Here are the volume per atom, effective electron mass and band gap I calculated for 10 crystals of space group Pm, using PBE as implemented in VASP 6.6.1.

| crystal | volume per atom (Å³) | electron mass (mₑ) | band gap (eV) |
|---|---|---|---|
| Zr2SbAs3S12 | 30.6 | 0.746 | 0.7 |
| Al8As7P | 23.2 | 0.321 | 1.4 |
| ScAlGaBP4 | 19.1 | 0.458 | 0.7 |
| SiGe2Sn3N8 | 14.2 | 0.192 | 0.8 |
| Nb3Al3N8 | 13.7 | 1.064 | 1.7 |
| TaNbP2O10 | 13.6 | 2.633 | 2.5 |
| YScInN3 | 13.2 | 0.468 | 1.2 |
| Li8H6BrClO6 | 11.9 | 0.577 | 4.6 |
| ScZn2Al2InO8 | 11.4 | 0.309 | 2.3 |
| Li2H2NCl | 10.6 | 0.417 | 2.9 |

- Averaged over the 3 crystals that contain oxygen, the band gap is 3.1 eV, compared with 1.3 eV for the rest.
- The volume per atom tends to move opposite to the band gap, in the sense that crystals whose band gap is larger mostly have a smaller volume per atom.
- Not every pair fits, though. Al8As7P has a band gap of 1.4 eV and SiGe2Sn3N8 one of 0.8 eV, so Al8As7P is the one with the larger band gap, and still its volume per atom of 23.2 Å³ is larger than the 14.2 Å³ of SiGe2Sn3N8.
- The same happens with Nb3Al3N8 and YScInN3. At 1.7 eV, Nb3Al3N8 has a larger band gap than YScInN3 (1.2 eV), but its volume per atom (13.7 Å³) is still larger than that of YScInN3 (13.2 Å³).

The band gaps from PBE tend to be smaller than measured band gaps. As is usual for PBE, the volumes are likely slightly too large and the densities therefore slightly too low.